# Computed distance to the site's neighbours and change in volume per atom for point defects in crystals that contain bromine

The table gives the distance to the site's neighbours and change in volume per atom of 14 point defects in crystals that contain bromine, all of which I computed at the PBEsol level using VASP 6.6.1.

| crystal | crystal structure | defect | mean distance to neighbours (Å) | change in volume (%) |
|---|---|---|---|---|
| Cs2AgBiBr6 | Fm-3m | I-doped, cell of 30 atoms | 2.9059 | 1.2 |
| Cs2InAgBr6 | Fm-3m | 8.33% Se | 2.6128 | -0.2 |
| Pb2CBr2O3 | P4/mbm | Te-doped, cell of 32 atoms | 3.5419 | 0.9 |
| LiH2BrO | Cmcm | Se-doped, cell of 40 atoms | 2.2868 | -0.1 |
| Cu2SeBr | R3m | 14.3% Cl | 2.3564 | -1.0 |
| K5Br2Cl3 | R-3m | 20% Sr | 3.2444 | -1.0 |
| CaBr2 | Pnnm | Se-doped, cell of 24 atoms | 2.9031 | -0.7 |
| SbSeBr | Pnma | Te-doped, cell of 24 atoms | 2.9922 | -0.2 |
| La2Br3Cl3 | Pm | 16.7% Se | 3.3275 | 1.9 |
| Mg2AsBr | R3m | 25% S | 2.4976 | -1.1 |
| Cu4BrCl3 | P3m1 | 25% Mg | 2.7841 | 7.8 |
| Rb2SI3Br3 | R3m | 12.5% Sr | 3.6414 | -1.7 |
| Cs3RbBr4 | Im-3m | Se-doped, cell of 32 atoms | 3.6539 | 0.1 |
| LiCrPBr | P3m1 | Se-doped, cell of 36 atoms | 2.6225 | -0.9 |

Sorting the crystals by distance to the site's neighbours reveals no clear pattern in the change in volume per atom. Cu4BrCl3 with 25% Mg shows the largest change in volume per atom in the table, 7.8 %, while Rb2SI3Br3 with 12.5% Sr shows the smallest, -1.7 %. Averaged over the 3 crystals that contain chlorine, the change in volume per atom is 2.9 %. The remaining crystals average -0.3 %.